### Calculated maximum shift of a host atom and maximum gap near the Fermi level of scandium vacancies

I ran PBEsol calculations in the unnamed code for 12 scandium vacancies. The table gives the resulting maximum shift of a host atom and maximum gap near the Fermi level for each of them.

```
crystal     crystal structure                                      defect  max. shift of a host atom (Å)  max. gap near the Fermi level (eV)
ScPdSb           half-Heusler                Sc vacancy, cell of 23 atoms                          0.041                               0.412
LaSc2S4I               P4/mmm                Sc vacancy, cell of 31 atoms                          0.089                               1.217
Sc2Au2GeSn              P-4m2  Sc vacancy (site 1 of 2), cell of 23 atoms                          0.102                               0.305
Sc6InN7                  C2/m  Sc vacancy (site 1 of 3), cell of 27 atoms                          0.155                               0.942
ScInN2                   R-3m                Sc vacancy, cell of 27 atoms                          0.172                               2.268
Sc3AlN4                  C2/m  Sc vacancy (site 1 of 2), cell of 31 atoms                          0.195                               0.764
Sc3AlIn2N6               P31m                Sc vacancy, cell of 35 atoms                          0.232                               0.996
Y3Sc4GaN8                Pmmm                Sc vacancy, cell of 31 atoms                          0.311                               0.496
SrSc2O4                  Cmcm                Sc vacancy, cell of 41 atoms                          0.311                               2.735
SrSc2ZrO6              Pmc2_1                Sc vacancy, cell of 39 atoms                          0.322                               3.232
Sc2AlGaO6                  Cm  Sc vacancy (6-fold site), cell of 29 atoms                          0.408                               3.280
Sc2Si2O7                 C2/m                Sc vacancy, cell of 32 atoms                          0.706                               4.449
```

Of all entries, the Sc vacancy in Sc2Si2O7 has the largest maximum shift of a host atom, at 0.706 Å, and the Sc vacancy in ScPdSb the smallest, at 0.041 Å. I see a tendency for maximum shift of a host atom and maximum gap near the Fermi level to go up together, with some exceptions. There are exceptions, such as the Sc vacancy in Y3Sc4GaN8 and the Sc vacancy in LaSc2S4I: the Sc vacancy in Y3Sc4GaN8 has the larger maximum shift of a host atom (0.311 Å against 0.089 Å), yet its maximum gap near the Fermi level is smaller (0.496 eV against 1.217 eV).